### Crystals that contain tungsten: density of states near the Fermi level and maximum atomic spin moment

Calculated density of states near the Fermi level and maximum atomic spin moment of 10 crystals that contain tungsten (LDA, FLEUR MaX-R8.1). Geometries come from a prior relaxation with PBEsol. The formula alone gives the mean atomic mass. It is not a calculated result.

```
crystal	structure	mean atomic mass (u)	DOS within 0.2 eV of the Fermi level (states/eV per atom)	max. spin moment of an atom (μB)
NbCrWN3	Imm2	62	0.5	2.271
CrW2CN2	Imm2	77	0.5	2.015
MnW2B2	P4/mbm	89	0.6	1.489
MnFeW4B4	P4/m	89	0.6	1.440
TaCoW2	F-43m	152	1.0	0.938
CoW	WC type	121	1.1	0.293
Co3W3SiGe2	P-62m	100	1.4	0.000
NbCo4Ir2W	Amm2	112	0.8	0.000
TaCo4Ir2W	Amm2	123	0.8	0.000
Hf2VMn4W	R-3m	101	0.7	0.000
```

A larger maximum atomic spin moment tends to go with a lower density of states near the Fermi level, with some exceptions. Compared with Hf2VMn4W, TaCoW2 has the larger maximum atomic spin moment (0.938 μB against 0.000 μB), yet its density of states near the Fermi level of 1.0 states/eV per atom is higher than the 0.7 states/eV per atom of Hf2VMn4W. For the 5 crystals that contain cobalt, the maximum atomic spin moment averages 0.246 μB. The remaining crystals average 1.443 μB.